Listed are 6 films that contain oxygen with their minimum direct gap and electron affinity, as calculated in VASP 6.6.1 with optB86b-vdW. The structures used here came from an earlier relaxation with LDA.

```
crystal	crystal structure	film	minimum direct gap (eV)	electron affinity (eV)
Ag6SeO2(111)	–	8 Å, Se at the surface	1.1	4.38
LiNbO3(11-20)	R3c	5.1 Å	3.6	3.20
Ag2O(111)	–	8 Å, O at the surface	0.7	4.59
ZrO2(010)	P2_1/c	10.4 Å	1.7	2.00
MgGaInO4(11-20)	R3m	8.3 Å	1.9	4.17
Ag6SO2(111)	–	8 Å, S at the surface	1.0	4.45
```

In most pairs of crystals, the one with the larger electron affinity had the smaller minimum direct gap. The comparison of LiNbO3(11-20) with ZrO2(010) ran the other way. With 3.20 eV against 2.00 eV, LiNbO3(11-20) had the larger electron affinity, yet its minimum direct gap of 3.6 eV was larger than the 1.7 eV of ZrO2(010). The 3 crystals that contain silver had a mean electron affinity of 4.47 eV, the others one of 3.12 eV.